Computed elastic constant C44, mean nearest-neighbour distance and elastic constant C12 of some crystals of three elements

The table collects calculated elastic constant C44, mean nearest-neighbour distance and elastic constant C12 for 9 crystals of three elements. The method was PET-MAD-S 1.6, and the program UPET 0.3.1.

| crystal | C44 (GPa) | mean nearest-neighbour distance (Å) | C12 (GPa) |
|---|---|---|---|
| HfPtGe (half-Heusler) | 72.2 | 2.651 | 130.75 |
| LiSc2Ga2 (P4/mbm) | 57.4 | 2.708 | 62.26 |
| InCuAu2 (P4/mmm) | 29.1 | 2.852 | 78.50 |
| BaZrO3 (cubic perovskite) | 87.1 | 2.275 | 72.50 |
| BaCuTe2 (P4/nmm) | 12.0 | 2.825 | 43.58 |
| KYF4 (R-3m) | 28.6 | 2.298 | 51.45 |
| ZnPb2Te3 (I4/mmm) | 6.3 | 2.900 | 28.48 |
| Li2CuBi (Heusler) | 41.7 | 2.792 | 47.63 |
| Si5CN8 (I-4) | 234.9 | 1.644 | 221.35 |

Looking down the column for mean nearest-neighbour distance, we find the largest value for ZnPb2Te3 (2.900 Å) and the smallest for Si5CN8 (1.644 Å). As a rule, though not always, the crystals whose mean nearest-neighbour distance is larger are those whose elastic constant C44 is lower. The tendency has exceptions. One is LiSc2Ga2, which has a larger mean nearest-neighbour distance than KYF4 (2.708 Å against 2.298 Å) but an elastic constant C44 of 57.4 GPa, higher than the 28.6 GPa of KYF4.